Each row of the table is one of 9 crystals of two elements. The columns give the elastic constant C11 and shear modulus. These are results of RPBE+D3 calculations in GPAW.

| crystal | structure | C11 (GPa) | shear modulus (GPa) |
|---|---|---|---|
| GaN | zinc blende | 251.69 | 93.0 |
| GaP | zinc blende | 126.12 | 49.2 |
| GaAs | zinc blende | 102.74 | 40.5 |
| AlAs | zinc blende | 106.83 | 40.3 |
| AlAs | wurtzite | 128.12 | 39.1 |
| InP | wurtzite | 103.51 | 30.2 |
| AlSb | zinc blende | 79.97 | 29.9 |
| GaSb | zinc blende | 75.53 | 29.5 |
| CdTe | wurtzite | 48.12 | 10.2 |

Crystals with a higher elastic constant C11 mostly have a higher shear modulus as well. The tendency does not hold for AlAs (wurtzite) and GaAs. The elastic constant C11 of AlAs (wurtzite) is 128.12 GPa, that of GaAs is 102.74 GPa. The shear modulus of AlAs (wurtzite) is 39.1 GPa, that of GaAs is 40.5 GPa, so it is lower for AlAs (wurtzite). The highest shear modulus in the table belongs to GaN, at 93.0 GPa. The lowest belongs to CdTe, at 10.2 GPa. The series GaN 93.0 GPa, GaP 49.2 GPa, GaAs 40.5 GPa, GaSb 29.5 GPa replaces one element by the next one down the group. Each step lowers the shear modulus.